# Calculated estimated Vickers hardness, volume per atom and Debye temperature of crystals that contain indium

This table gives calculated values, not measured ones: the estimated Vickers hardness, volume per atom and Debye temperature of 20 crystals that contain indium, obtained with PET-MAD-S 1.6 in UPET 0.3.1. Unlike the other columns, the mean atomic mass requires no calculation beyond the formula.

| crystal | structure | estimated Vickers hardness (GPa) | mean atomic mass (u) | volume per atom (Å³) | elastic Debye temperature (K) |
|---|---|---|---|---|---|
| AlGaIn2N4 | Pm | 11.90 | 47.80 | 13.15 | 508.7 |
| GaIn2N3 | P3m1 | 9.79 | 56.90 | 14.18 | 429.2 |
| Al6In2As5N3 | Pm | 7.41 | 50.51 | 18.31 | 411.6 |
| GaInAsN | R3m | 3.40 | 68.37 | 19.02 | 244.2 |
| Ga2InSbAsP | Pmn2_1 | 4.95 | 80.32 | 25.45 | 281.3 |
| Ga2InSbAsP | Pmm2 | 4.94 | 80.32 | 25.46 | 281.2 |
| Al3In4As7 | C2 | 4.73 | 76.05 | 25.88 | 284.1 |
| In8AsP7 | Cm | 4.38 | 75.64 | 26.05 | 275.2 |
| GaInBSb3 | Imm2 | 4.63 | 93.44 | 26.68 | 254.7 |
| In5As2P3 | Cm | 4.15 | 81.69 | 26.76 | 259.1 |
| AlInSbP | P3m1 | 4.24 | 73.63 | 27.20 | 276.3 |
| Al3In2Sb2As3 | Cm | 4.29 | 77.89 | 27.63 | 270.5 |
| AlGa2InSb3P | P1 | 4.18 | 84.69 | 28.17 | 256.5 |
| In3SbP2 | C222_1 | 4.07 | 88.03 | 28.47 | 249.2 |
| Ga3InSb4 | P-43m | 3.88 | 101.38 | 30.44 | 228.6 |
| Al3In3Sb5P | P3m1 | 3.66 | 88.77 | 30.53 | 238.1 |
| Al2In4Sb5P | P3m1 | 3.50 | 96.08 | 31.45 | 224.8 |
| InAlSb2 | R3m | 3.40 | 96.33 | 32.14 | 222.2 |
| GaIn2Sb3 | Imm2 | 3.54 | 110.77 | 32.87 | 211.7 |
| AlIn2Sb3 | I-4m2 | 3.41 | 103.65 | 33.04 | 215.4 |

A higher estimated Vickers hardness tends to go with a higher Debye temperature in this table. The tendency does not hold between GaIn2Sb3 and GaInAsN: the estimated Vickers hardness is 3.54 GPa for GaIn2Sb3 and 3.40 GPa for GaInAsN, but the Debye temperature is 211.7 K for GaIn2Sb3 and 244.2 K for GaInAsN, so GaIn2Sb3 has the lower Debye temperature. For the 4 crystals that contain nitrogen, the mean estimated Vickers hardness comes to 8.12 GPa. The remaining crystals average 4.12 GPa.